Here are 9 crystals of space group I4/mmm that contain fluorine. The columns show band gap on the k-point mesh and maximum atomic spin moment. These are calculated values. The method is r2SCAN, and the program is VASP 6.6.1. These calculations used fixed structures. They had been relaxed earlier with PBE+U. Gaps under 0.1 eV are given as zero.

| crystal | gap on the k-point mesh (eV) | max. spin moment of an atom (μB) |
|---|---|---|
| RbK2Mn2F7 | 3.5 | 4.59 |
| CsNa2Mn2F7 | 3.3 | 4.59 |
| K2MnHgF6 | 0.5 | 4.52 |
| Cs2RbFe2F7 | 1.3 | 3.68 |
| K3CoF6 | 1.1 | 3.24 |
| Rb3CoF6 | 1.1 | 3.24 |
| Cs3CoF6 | 1.2 | 3.24 |
| CrCu3F6 | 0.0 | 2.96 |
| K3VF6 | 1.0 | 1.85 |

- RbK2Mn2F7 has the largest band gap on the k-point mesh in the table, at 3.5 eV. CrCu3F6 has the smallest, at 0.0 eV.
- The band gap on the k-point mesh and the maximum atomic spin moment tend to rise together. A larger band gap on the k-point mesh usually comes with a larger maximum atomic spin moment. Some crystals may not follow.
- Not every pair fits. Cs3CoF6 has the larger band gap on the k-point mesh, 1.2 eV compared with 0.5 eV for K2MnHgF6. Its maximum atomic spin moment, 3.24 μB, is smaller than the 4.52 μB of K2MnHgF6.
- Consider the crystals that contain manganese. There are 3 of them. On average their band gap on the k-point mesh is 2.4 eV, against 1.0 eV for the others.

Not all of these crystals may be possible to make. Calculations of this kind cannot tell. Some are known only on paper.